Density of states near the Fermi level, elastic constant C11 and maximum zone-centre phonon frequency without LO shift in a set of crystals of two elements

We used the unnamed code with HSE06 to calculate the density of states near the Fermi level, elastic constant C11 and maximum zone-centre phonon frequency without LO shift of 15 crystals of two elements. The table shows what came out.

| crystal | structure | DOS within 0.2 eV of the Fermi level (states/eV per atom) | C11 (GPa) | max. phonon at Γ, no LO shift (cm⁻¹) |
|---|---|---|---|---|
| VMo3 | Fm-3m | 0.4 | 498.8 | 293.2 |
| Pt3Re | I4/mmm | 0.5 | 478.4 | 196.2 |
| Ta3Pt | Pm-3n | 0.9 | 477.7 | 272.0 |
| VMo | CsCl type | 0.5 | 415.7 | 307.5 |
| RuO2 | rutile | 0.2 | 362.3 | 716.5 |
| TiNi3 | Cu3Au type | 0.3 | 308.1 | 274.9 |
| Ti3N | P6_322 | 0.2 | 290.9 | 596.8 |
| V2Ga | I4/mmm | 0.5 | 289.5 | 305.7 |
| InMo3 | P4/mmm | 0.4 | 269.9 | 290.7 |
| V2In | I4/mmm | 0.4 | 265.6 | 327.9 |
| Ta3In | P4/mmm | 0.4 | 261.0 | 186.6 |
| NiSi2 | fluorite | 0.2 | 195.5 | 336.6 |
| V3Mo | P4/mmm | 1.1 | 157.5 | 298.4 |
| In2Rh | antifluorite | 0.4 | 148.7 | 162.8 |
| Zn2Sn | antifluorite | 0.2 | 58.6 | 136.3 |

We looked for a link between the elastic constant C11 and the density of states near the Fermi level, but in this table there is no clear one. VMo3 comes out with the highest elastic constant C11 in the table, 498.8 GPa, while Zn2Sn has the lowest, 58.6 GPa.